The following table reports calculated values of the formation energy and density for 13 crystals that contain tantalum, obtained at the r2SCAN level in the unnamed plane-wave code. Unlike the other entries, the mean atomic mass is taken from the formula rather than from the calculations.

| crystal | formation energy (eV/atom) | mean atomic mass (u) | density (g/cm³) |
|---|---|---|---|
| Ta2O5 (Pbam) | −2.97 | 63.13 | 6.062 |
| TaNbSe8 (P422) | −0.58 | 90.56 | 6.563 |
| Ta2NbBiO10 (Pm) | −2.40 | 58.84 | 6.777 |
| TaV6N7 (R-3) | −1.17 | 41.76 | 7.673 |
| TaNb4N5 (I4/mmm) | −1.11 | 62.26 | 9.607 |
| Ta2V2C3N (Fmm2) | −0.46 | 64.23 | 10.420 |
| TiTa2Nb2N5 (I4/mmm) | −1.25 | 66.56 | 10.558 |
| TiTaWC (P-6m2) | −0.30 | 106.17 | 12.498 |
| Hf2Ta3NbC6 (Pm) | −0.90 | 88.73 | 12.762 |
| Ta6NbC7 (Immm) | −0.74 | 90.19 | 13.461 |
| Hf2Ta3N5 (Amm2) | −1.36 | 96.99 | 14.385 |
| Ta7NbN8 (P-6m2) | −1.25 | 91.98 | 14.402 |
| Ta8BC3 (P422) | −0.29 | 124.54 | 15.822 |

- In most of these crystals a higher mean atomic mass is matched by a higher density, although this holds as a tendency rather than a rule.
- One pair that goes against it is TaNbSe8 and Ta2V2C3N. Although TaNbSe8 has the higher mean atomic mass, 90.56 u compared with 64.23 u, its density of 6.563 g/cm³ is lower than the 10.420 g/cm³ of Ta2V2C3N.
- The heavier atoms of TaNbSe8 are more than offset by the larger space each occupies, 22.9 Å³ compared with 10.2 Å³ for Ta2V2C3N, and this is why TaNbSe8 is the less dense of the two.
- The 5 crystals that contain carbon have a mean density of 12.993 g/cm³, compared with 9.503 g/cm³ for the remainder.